# Calculated density and volume per atom of crystals of space group Amm2

Using the unnamed code at the r2SCAN level, the density and volume per atom were worked out for 12 crystals of space group Amm2, as the table shows. The mean atomic mass in the table was not a result of the calculations. It followed directly from the chemical formula.

\begin{tabular}{lrrr}
\hline
crystal & density (g/cm³) & volume per atom (Å³) & mean atomic mass (u) \\
\hline
SrCa5V4O14 & 4.30 & 11.5 & 29.8 \\
TaNb2CN2 & 10.21 & 11.0 & 67.8 \\
TaMoSi2Ge2 & 8.97 & 14.8 & 79.7 \\
WMoSi2Ge2 & 9.37 & 14.2 & 80.2 \\
ZrHf3O8 & 9.37 & 11.1 & 62.9 \\
TiNb2CN2 & 7.06 & 10.7 & 45.6 \\
Nb2VCN2 & 7.43 & 10.3 & 46.1 \\
Sr2CaV2O7 & 4.96 & 12.0 & 35.8 \\
TiAl4Co & 4.17 & 14.3 & 35.8 \\
TaNbN2 & 11.79 & 10.6 & 75.5 \\
BaTiO3 & 5.95 & 13.0 & 46.6 \\
Nb2WCN2 & 10.56 & 10.7 & 68.3 \\
\hline
\end{tabular}

Broadly, the crystals with the higher mean atomic masses were also those with the higher densities. The tendency did not hold for TaMoSi2Ge2 and TaNb2CN2. Although TaMoSi2Ge2 had the higher mean atomic mass, 79.7 u against 67.8 u, its density was lower (8.97 g/cm³ against 10.21 g/cm³). What made TaMoSi2Ge2 less dense than TaNb2CN2 was the space its atoms took up, 14.8 Å³ each compared with 11.0 Å³. Density is the mean atomic mass divided by the volume per atom, and the larger volume of TaMoSi2Ge2 outweighed the greater mass of its atoms. No crystal in the table exceeded the density of TaNbN2, which came to 11.79 g/cm³, and none fell below the 4.17 g/cm³ of TiAl4Co. The mean density was 10.32 g/cm³ for the 3 crystals that contain tantalum and 7.02 g/cm³ for the remainder.